Computed mean nearest-neighbour distance, formation energy, density and density of states near the Fermi level of crystals that contain chromium

This table collects calculated mean nearest-neighbour distance, formation energy, density and density of states near the Fermi level for 10 crystals that contain chromium. The calculations used PBEsol and were carried out in VASP.

| crystal | mean nearest-neighbour distance (Å) | formation energy (eV/atom) | density (g/cm³) | DOS within 0.2 eV of the Fermi level (states/eV per atom) |
|---|---|---|---|---|
| Cr3W4 (C2/m) | 2.58 | 0.12 | 15.1 | 0.67 |
| ZrHfCr2W2 (Imm2) | 2.71 | -0.09 | 12.6 | 0.54 |
| Cr3Pt2Re3 (Amm2) | 2.53 | -0.12 | 16.9 | 0.93 |
| CrNiGe (P6_3/mmc) | 2.41 | -0.17 | 8.4 | 0.76 |
| ZrCr3B2 (P6/mmm) | 2.27 | -0.29 | 6.7 | 0.64 |
| Ta2CrC3 (Immm) | 2.15 | -0.37 | 12.1 | 0.38 |
| Cr3GaB4 (Pmmm) | 1.95 | -0.40 | 6.5 | 0.56 |
| YCrGe3 (P6_3/mmc) | 2.56 | -0.41 | 6.8 | 0.35 |
| TiCr2MoN4 (P2/m) | 2.05 | -0.85 | 7.0 | 0.52 |
| HfTiCrN3 (Imm2) | 2.09 | -1.48 | 9.0 | 0.35 |

Crystals with a higher density of states near the Fermi level tend to have a higher formation energy as well, though not without exception. Compare Cr3Pt2Re3 and Cr3W4: the density of states near the Fermi level is 0.93 states/eV per atom for Cr3Pt2Re3 and 0.67 states/eV per atom for Cr3W4, so Cr3Pt2Re3 has the higher density of states near the Fermi level. Its formation energy is nevertheless lower, at -0.12 eV/atom against 0.12 eV/atom. Calculations of this kind do not show whether all of these crystals can be made. Some of them exist only on paper.